In this exercise we work with 6 crystals of four elements, whose maximum zone-centre phonon frequency without LO shift, degree of spin polarisation near the Fermi level and net spin moment per atom were computed at the LDA level in the unnamed plane-wave code.

| crystal | structure | max. phonon at Γ, no LO shift (cm⁻¹) | degree of spin polarisation (%) | net moment per atom (μB) |
|---|---|---|---|---|
| TiAl2BiO6 | P4/mmm | 956.0 | 97.2 | 0.100 |
| La2CoRuO6 | Fm-3m | 674.5 | 51.9 | 0.363 |
| BaSrRu2O6 | Imm2 | 673.2 | 3.1 | 0.227 |
| MnAlNiAu | Pmmm | 331.7 | 76.8 | 0.801 |
| MnZnNiRh | Pmmm | 293.5 | 55.0 | 1.025 |
| MnGaNiRh | Pmmm | 275.8 | 6.9 | 1.080 |

The maximum zone-centre phonon frequency without LO shift ranges from 275.8 cm⁻¹ for MnGaNiRh up to 956.0 cm⁻¹ for TiAl2BiO6. As a rule, though not without exceptions, a larger net spin moment per atom goes with a lower maximum zone-centre phonon frequency without LO shift in this table. Against the tendency, La2CoRuO6 combines a larger net spin moment per atom than BaSrRu2O6 (0.363 μB against 0.227 μB) with a maximum zone-centre phonon frequency without LO shift that is higher (674.5 cm⁻¹ against 673.2 cm⁻¹). Splitting the table helps. For the 3 crystals that contain oxygen, the mean maximum zone-centre phonon frequency without LO shift is 767.9 cm⁻¹, and for the remaining ones it is 300.3 cm⁻¹.